**Shear modulus, mean nearest-neighbour distance and minimum optical phonon frequency of crystals of space group Cmmm**

The table lists shear modulus, mean nearest-neighbour distance and minimum optical phonon frequency for 8 crystals of space group Cmmm. All values were calculated with PET-OMAD-S in UPET 0.3.1.

| crystal | shear modulus (GPa) | mean nearest-neighbour distance (Å) | min. optical phonon at Γ (cm⁻¹) |
|---|---|---|---|
| VGaO4 | 92.46 | 1.873 | −353.1 |
| BiVO4 | 68.71 | 1.941 | −376.9 |
| HfNb7N8 | 136.33 | 2.169 | −204.3 |
| TiMoS4 | 38.47 | 2.355 | 65.3 |
| Al3Rh2Ir | 104.92 | 2.570 | 120.4 |
| NbSi | 66.48 | 2.578 | −73.6 |
| TiNbAl6 | 87.71 | 2.695 | 117.5 |
| Ti4Al3In | 62.30 | 2.784 | 143.5 |

Ti4Al3In has the largest mean nearest-neighbour distance in the table: 2.784 Å. VGaO4 has the smallest: 1.873 Å. The minimum optical phonon frequency and the mean nearest-neighbour distance tend to rise together. Crystals with a higher minimum optical phonon frequency mostly have a larger mean nearest-neighbour distance. Not every pair fits. For VGaO4, the minimum optical phonon frequency is −353.1 cm⁻¹, higher than the −376.9 cm⁻¹ of BiVO4. Its mean nearest-neighbour distance of 1.873 Å is smaller than the 1.941 Å of BiVO4. The table lists imaginary frequencies as negative values. Any imaginary frequency means this form of the structure is not stable.